Crystals of two elements: band gap, effective electron mass and mean nearest-neighbour distance

We ran r2SCAN+D3(BJ) calculations in GPAW for 11 crystals of two elements, and the table gives their band gap, effective electron mass and mean nearest-neighbour distance.

| crystal | band gap (eV) | electron mass (mₑ) | mean nearest-neighbour distance (Å) |
|---|---|---|---|
| ZnS (wurtzite) | 2.9 | 0.200 | 2.317 |
| GaTe (C2/m) | 1.3 | 0.237 | 2.537 |
| SnF4 (I4/mmm) | 4.3 | 0.570 | 1.941 |
| Li2S (rutile) | 3.2 | 0.472 | 2.335 |
| H2O (P4_2nm) | 6.5 | 0.456 | 0.981 |
| Se5S (P1) | 1.2 | 0.258 | 2.307 |
| TeCl2 (rutile) | 1.1 | 0.640 | 2.625 |
| CuBr (rock salt) | 0.6 | 0.331 | 2.662 |
| PF5 (P6_3/mmc) | 8.4 | 0.689 | 1.565 |
| SnS2 (CdI2 type) | 1.8 | 0.432 | 2.568 |
| HgO (P3_221) | 1.4 | 2.001 | 2.059 |

Of all entries, PF5 has the largest band gap (8.4 eV) and CuBr the smallest band gap (0.6 eV). There is a tendency for the mean nearest-neighbour distance to be smaller in crystals whose band gap is larger. The tendency does not hold for Li2S and HgO. The band gap of Li2S is larger, at 3.2 eV against 1.4 eV, but its mean nearest-neighbour distance is larger: 2.335 Å against 2.059 Å.